This section treats 10 films that contain indium. The table gives their electron affinity, ionisation energy, band gap and mean nearest-neighbour distance, each computed with PBEsol in GPAW 26.7.0.

| crystal | crystal structure | film | electron affinity (eV) | ionisation energy (eV) | band gap (eV) | mean nearest-neighbour distance (Å) |
|---|---|---|---|---|---|---|
| NbInO4(001) | P2/c | 10.3 Å | 4.1 | 6.78 | 2.69 | 1.9243 |
| InAlN2(010) | Pna2_1 | 13.3 Å | 4.3 | 5.63 | 1.33 | 1.9306 |
| InI(001) | Cmcm | 9.4 Å | 3.6 | 5.15 | 1.57 | 3.1616 |
| Al3Ga2InAs6(010) | Cm | 18.3 Å | 4.3 | 5.14 | 0.82 | 2.4644 |
| InCuSeS(010) | Cc | 8.0 Å | 4.4 | 5.11 | 0.72 | 2.3287 |
| InAs(110) | zinc blende | 4.3 Å | 3.6 | 5.10 | 1.49 | 2.5831 |
| ScAlIn2As4(11-20) | P3m1 | 6.3 Å | 4.1 | 5.03 | 0.92 | 2.5411 |
| AlInSbAs(11-20) | R3m | 6.5 Å | 4.8 | 4.96 | 0.20 | 2.5454 |
| GaIn2Sb3(100) | Imm2 | 9.0 Å | 3.9 | 4.57 | 0.66 | 2.7019 |
| AlIn4As3P2(100) | C2 | 14.0 Å | 3.6 | 4.44 | 0.89 | 2.5120 |

The band gap spans a range from 0.20 eV for AlInSbAs(11-20) to 2.69 eV for NbInO4(001). A higher ionisation energy tends to go with a larger band gap in this table.

Compare Al3Ga2InAs6(010) with InAs(110). The ionisation energy of Al3Ga2InAs6(010) is higher (5.14 eV against 5.10 eV), while its band gap is smaller (0.82 eV against 1.49 eV). The 5 crystals that contain aluminium have a mean band gap of 0.83 eV, the others one of 1.43 eV.